Crystals of space group P3m1 compared by bulk modulus and c-axis lattice thermal conductivity at 300 K

For 6 crystals of space group P3m1, the bulk modulus and c-axis lattice thermal conductivity at 300 K were calculated in UPET 0.3.1 at the PET-OMat-S level and are listed below.

| crystal | bulk modulus (GPa) | c-axis lattice thermal conductivity at 300 K (W/(m K)) |
|---|---|---|
| SiGe2Pb3 | 40.48 | 7.55 |
| AlGaBP3 | 94.65 | 20.04 |
| Ga2InN3 | 144.03 | 52.97 |
| ZnCd3Te4 | 35.79 | 3.29 |
| MgCd3Te2Se2 | 38.86 | 3.82 |
| Al2GaAs3 | 64.13 | 29.80 |

Where bulk modulus is higher, c-axis lattice thermal conductivity at 300 K is usually higher too. Against the tendency, AlGaBP3 shows a higher bulk modulus than Al2GaAs3 (94.65 GPa vs. 64.13 GPa), while its c-axis lattice thermal conductivity at 300 K is lower (20.04 W/(m K) vs. 29.80 W/(m K)). Averaged over the 3 crystals that contain gallium, the bulk modulus is 100.94 GPa, against 38.38 GPa for the rest. At the top of the bulk modulus range sits Ga2InN3 with 144.03 GPa. At the bottom is ZnCd3Te4 with 35.79 GPa.